**Computed effective electron mass and minimum direct gap for sheets that contain sulfur**

We report here the effective electron mass and minimum direct gap of 8 sheets that contain sulfur, each calculated with rev-vdW-DF2 in VASP 6.6.1.

| crystal | form | electron mass (mₑ) | minimum direct gap (eV) |
|---|---|---|---|
| HfPtSe2S2 | single layer | 0.42 | 0.89 |
| W2Se3S | 2 layers | 0.62 | 1.48 |
| ZnSnS2 | single layer | 0.56 | 1.86 |
| ZrPtSe2S2 | single layer | 0.41 | 0.96 |
| WS2 | 4 layers | 0.57 | 1.83 |
| Ga4Se3S | single layer | 0.18 | 2.12 |
| Sn2SeS | 3 layers | 0.17 | 0.98 |
| Sn4Te2SeS | single layer | 0.19 | 0.77 |

Comparing the effective electron mass with the minimum direct gap across the table reveals no clear trend.